Calculated density of states near the Fermi level and change in volume per atom of point defects in crystals that contain oxygen

The table below lists the calculated density of states near the Fermi level and change in volume per atom of 9 point defects in crystals that contain oxygen, obtained with r2SCAN in VASP 6.6.1.

```
crystal  crystal structure                      defect  DOS within 0.4 eV of the Fermi level (states/eV per atom)  change in volume (%)
CaRhO3                Cmcm                     16.7% N                                                      0.217                  0.16
TaWO4                 Cmmm                      25% Br                                                      0.401                 21.77
Sc6In2O              Fm-3m  Pb-doped, cell of 36 atoms                                                      1.057                  0.19
NbO                  Pm-3m  Sb-doped, cell of 24 atoms                                                      0.334                  2.36
CdO              rock salt   Y-doped, cell of 32 atoms                                                      0.037                  1.38
HfWO4                 Cmmm  Ta-doped, cell of 24 atoms                                                      0.487                  0.75
BaMoO3    cubic perovskite                     8.33% N                                                      0.349                  0.03
NbPbO3    cubic perovskite  Al-doped, cell of 40 atoms                                                      0.358                 −0.48
WO2                 rutile                     6.25% N                                                      0.300                  0.81
```

Reading down the column, TaWO4 with 25% Br has the largest change in volume per atom, 21.77 %, and Al-doped NbPbO3 the smallest, −0.48 %. No clear connection between density of states near the Fermi level and change in volume per atom can be read from these values. The 3 crystals that contain tungsten have a mean change in volume per atom of 7.78 %. The others average 0.61 %.